This table gathers formation energy and estimated Vickers hardness for 9 crystals of space group C2. All of them came from PET-MAD-S 1.6 calculations run in UPET 0.3.1.

| crystal | formation energy (eV/atom) | estimated Vickers hardness (GPa) |
|---|---|---|
| Si5C7 | 0.2806 | 29 |
| B5As2P3 | -0.3263 | 21 |
| Si5Ge2C3 | 0.1440 | 16 |
| SiGe3Sn2N8 | -0.1755 | 13 |
| Ga3In2As2N3 | -0.2623 | 8 |
| Si5Ge6Sn | 0.0331 | 6 |
| AlGa2In4As7 | -0.4180 | 5 |
| Al3In4As7 | -0.4709 | 5 |
| In2AsP | -0.3739 | 4 |

Crystals with a higher estimated Vickers hardness mostly had a higher formation energy as well. One exception was B5As2P3 compared with Si5Ge6Sn. Its estimated Vickers hardness was higher, at 21 GPa versus 6 GPa, but its formation energy, at -0.3263 eV/atom, was lower than the 0.0331 eV/atom of Si5Ge6Sn. The mean formation energy was 0.0706 eV/atom for the 4 crystals that contain silicon and -0.3703 eV/atom for the remainder.